Rhodium-doped crystals compared by maximum atomic spin moment and density of states near the Fermi level

Here we compare 9 rhodium-doped crystals. We calculate their maximum atomic spin moment and density of states near the Fermi level with PBEsol, using VASP.

| crystal | crystal structure | defect | max. spin moment of an atom (μB) | DOS within 0.4 eV of the Fermi level (states/eV per atom) |
|---|---|---|---|---|
| MnCo2Sn | Heusler | Rh-doped, cell of 32 atoms | 3.18 | 0.443 |
| FeNi3 | Cu3Au type | Rh-doped, cell of 32 atoms | 2.83 | 0.910 |
| Sr2HfCrO6 | Fm-3m | Rh-doped, cell of 40 atoms | 1.76 | 0.312 |
| Co | fcc | Rh-doped, cell of 27 atoms | 1.68 | 1.159 |
| TaCo4Ir | F-43m | Rh-doped, cell of 24 atoms | 1.27 | 1.384 |
| TiCo | CsCl type | Rh-doped, cell of 32 atoms | 0.80 | 1.153 |
| Ni | fcc | Rh-doped, cell of 27 atoms | 0.74 | 1.504 |
| La2MgCoO6 | R-3 | Rh-doped, cell of 40 atoms | 0.72 | 0.417 |
| Al4CoNi3 | P4/mmm | Rh-doped, cell of 32 atoms | 0.20 | 0.466 |

Here the density of states near the Fermi level gives no clear guide to the maximum atomic spin moment. The maximum atomic spin moment is largest for Rh-doped MnCo2Sn and smallest for Rh-doped Al4CoNi3: 3.18 μB against 0.20 μB.